### Results for films that contain scandium: mean nearest-neighbour distance and surface energy

Below are mean nearest-neighbour distance and surface energy for 9 films that contain scandium, as obtained from calculations with PET-OMAD-S+D3(BJ) in UPET.

| crystal | crystal structure | film | mean nearest-neighbour distance (Å) | surface energy (J/m²) |
|---|---|---|---|---|
| Sc2AlInN4(11-20) | P3m1 | 5.2 Å | 1.97 | 1.96 |
| Sc5InN6(100) | C2/m | 6.8 Å | 2.20 | 1.97 |
| Sc2GeTe2Se2(100) | Imm2 | 8.4 Å | 2.64 | 0.62 |
| Lu2Sc3N5(010) | Immm | 6.9 Å | 2.22 | 1.84 |
| CuScO2(11-20) | R-3m | 6.4 Å | 1.85 | 1.43 |
| Sc5AlN6(100) | C2/m | 9.4 Å | 2.06 | 3.45 |
| ScInN2(110) | P4/mmm | 9.0 Å | 2.21 | 1.60 |
| ScAlN2(110) | P4/mmm | 8.5 Å | 2.06 | 1.78 |
| ScGaN2(11-20) | P3m1 | 5.0 Å | 1.93 | 1.92 |

Sc5AlN6(100) has the highest surface energy, at 3.45 J/m². Sc2GeTe2Se2(100) has the lowest, at 0.62 J/m². Mean nearest-neighbour distance and surface energy show no consistent connection in these data.